**Table of formation energy and mean nearest-neighbour distance for crystals that contain indium**

What follows is a table of formation energy and mean nearest-neighbour distance for 18 crystals that contain indium, computed with PBEsol in the unnamed code.

| crystal | formation energy (eV/atom) | mean nearest-neighbour distance (Å) |
|---|---|---|
| Mg2AlInO5 (P6_3/mmc) | -2.5124 | 1.95 |
| InAlN2 (I-42d) | -0.7058 | 1.96 |
| In3Ag5O4 (Cm) | -0.2330 | 2.09 |
| In3Ag5O4 (C2/m) | -0.2905 | 2.28 |
| Al2In3P5 (R3m) | -0.3309 | 2.44 |
| InCuSe2 (R3m) | -0.3579 | 2.45 |
| AlIn2Fe3Co6 (Immm) | -0.0624 | 2.45 |
| Ga5InAs6 (P3m1) | -0.2651 | 2.47 |
| GaInAs2 (Pmc2_1) | -0.2351 | 2.50 |
| GaIn2As3 (Imm2) | -0.2256 | 2.51 |
| NaInS2 (Pna2_1) | -0.8720 | 2.53 |
| Ga3In3Sb5As (Cm) | -0.1054 | 2.62 |
| InCu2Ag (F-43m) | 0.0699 | 2.70 |
| In2Ru (P4/mmm) | -0.0688 | 2.72 |
| Ti2InAg (P4mm) | -0.0572 | 2.81 |
| In3Au2Sn (R-3m) | -0.2369 | 2.83 |
| In2Ag (antifluorite) | -0.0361 | 2.84 |
| Ta3In (P4/mmm) | 0.0280 | 2.85 |

Ta3In has the largest mean nearest-neighbour distance in the table, at 2.85 Å. The smallest mean nearest-neighbour distance belongs to Mg2AlInO5, at 1.95 Å. On the whole, the mean nearest-neighbour distance goes up with the formation energy: where the formation energy is higher, the mean nearest-neighbour distance is mostly larger too.

The tendency does not hold for In3Ag5O4 (Cm) and NaInS2. Although In3Ag5O4 (Cm) has a higher formation energy (-0.2330 eV/atom against -0.8720 eV/atom), its mean nearest-neighbour distance (2.09 Å) is smaller than that of NaInS2 (2.53 Å). With a formation energy of -0.2330 eV/atom, In3Ag5O4 (Cm) is very close to In3Au2Sn at -0.2369 eV/atom. Even so, the mean nearest-neighbour distance of In3Ag5O4 (Cm) is 2.09 Å, clearly apart from the 2.83 Å of In3Au2Sn.